This table collects 20 crystals of three elements. Their densities of states near the Fermi level were calculated with the unnamed code at the HSE06 level. The structures used here were relaxed beforehand with r2SCAN. No calculation was needed for the mean atomic mass, because it is set by the formula of each crystal.

| crystal | DOS within 0.2 eV of the Fermi level (states/eV per atom) | mean atomic mass (u) |
|---|---|---|
| Cu2GeTe3 (Imm2) | 0.072 | 97.1 |
| ScCuGe (P-62m) | 0.109 | 60.4 |
| InAuTe2 (R3m) | 0.126 | 141.7 |
| InBiS2 (P2_1/m) | 0.130 | 97.0 |
| ScSbS2 (C2/c) | 0.151 | 57.7 |
| Nb3CN2 (Amm2) | 0.172 | 53.1 |
| Al4CuRh5 (P4/mmm) | 0.195 | 68.6 |
| Ti2MoSi6 (C222) | 0.225 | 40.0 |
| TiV2Si6 (C222) | 0.240 | 35.4 |
| VW2Si6 (Fmmm) | 0.257 | 65.2 |
| InNiSb (half-Heusler) | 0.280 | 98.4 |
| CaCu2Sn2 (C2/m) | 0.300 | 80.9 |
| TiNbSi4 (Amm2) | 0.330 | 42.2 |
| Al2CuRu (Cmme) | 0.347 | 54.6 |
| TaV2Ge6 (C222) | 0.360 | 79.8 |
| InSnBi (I4mm) | 0.460 | 147.5 |
| Ni3Sn2Sb (P6/mmm) | 0.470 | 89.2 |
| Cu5RhMo2 (Amm2) | 0.509 | 76.6 |
| NbPdSi (P-62m) | 0.649 | 75.8 |
| Sc6As2S (C2/m) | 0.666 | 50.2 |

At the upper end of the density of states near the Fermi level range is Sc6As2S, with 0.666 states/eV per atom. At the lower end is Cu2GeTe3, with 0.072 states/eV per atom. For these crystals, mean atomic mass and density of states near the Fermi level vary largely independently of each other.